This table covers 10 crystals that contain tantalum. Its columns show the minimum optical phonon frequency, elastic constant C44 and volume per atom. Each value is the result of a calculation with MACE-MPA-0, done in MACE.

| crystal | structure | min. optical phonon at Γ (cm⁻¹) | C44 (GPa) | volume per atom (Å³) |
|---|---|---|---|---|
| Hf2Ta3Nb2C7 | I4mm | 70 | 185.30 | 11.6 |
| TaV2MoP4 | P-6m2 | 58 | 166.74 | 14.2 |
| ZrHfTaO6 | P3m1 | 72 | 161.17 | 10.9 |
| TaCo3Ru3Mo | P4mm | 104 | 150.56 | 13.4 |
| TaAlRu2 | Heusler | 178 | 147.74 | 14.8 |
| Ta4CN3 | P-3m1 | 52 | 109.50 | 10.8 |
| HfTa2N3 | P-3m1 | 53 | 102.64 | 11.2 |
| TaNbC | P-3m1 | 59 | 81.85 | 13.9 |
| KLaTa2O6 | P4/mmm | −38 | 43.37 | 13.3 |
| Ta2Ni3Ru2Si8 | R3m | 35 | 37.60 | 15.0 |

Knowing the elastic constant C44 of a crystal in this table tells you little about its volume per atom. The volume per atom ranges from 10.8 Å³ for Ta4CN3 up to 15.0 Å³ for Ta2Ni3Ru2Si8. On average, the volume per atom is 11.2 Å³ for the 3 crystals that contain hafnium, and 13.6 Å³ for the others. Look for negative numbers among the phonon frequencies. Each one stands for an imaginary frequency. Its presence means this form of the crystal is not stable.